**Lattice parameter a and maximum zone-centre phonon frequency without LO shift across crystals with the zinc-blende structure**

The numbers below are calculated, not measured. They give lattice parameter a and maximum zone-centre phonon frequency without LO shift for 7 crystals with the zinc-blende structure, from CHGNet 0.3.0 runs in the chgnet package. The mean atomic mass follows from the formula alone. The calculations don't give it.

```
crystal  a (Å)  max. phonon at Γ, no LO shift (cm⁻¹)  mean atomic mass (u)
BN        3.62                                   767                    12
MgO       4.64                                   424                    20
ZnO       4.63                                   336                    41
SiGe      5.62                                   238                    50
CdO       5.16                                   316                    64
HgO       5.27                                   225                   108
GePb      6.49                                   162                   140
```

Of all these crystals, GePb has the largest lattice parameter a and BN the smallest. The values are 6.49 Å and 3.62 Å. Crystals with a higher maximum zone-centre phonon frequency without LO shift mostly have a smaller lattice parameter a. It's a tendency, not a rule.

Compare MgO with ZnO. MgO has a higher maximum zone-centre phonon frequency without LO shift (424 cm⁻¹ against 336 cm⁻¹). Its lattice parameter a, though, is larger: 4.64 Å against 4.63 Å. In ZnO 4.63 Å, CdO 5.16 Å, HgO 5.27 Å, one element is replaced by the next one down its group. Each step raises the lattice parameter a.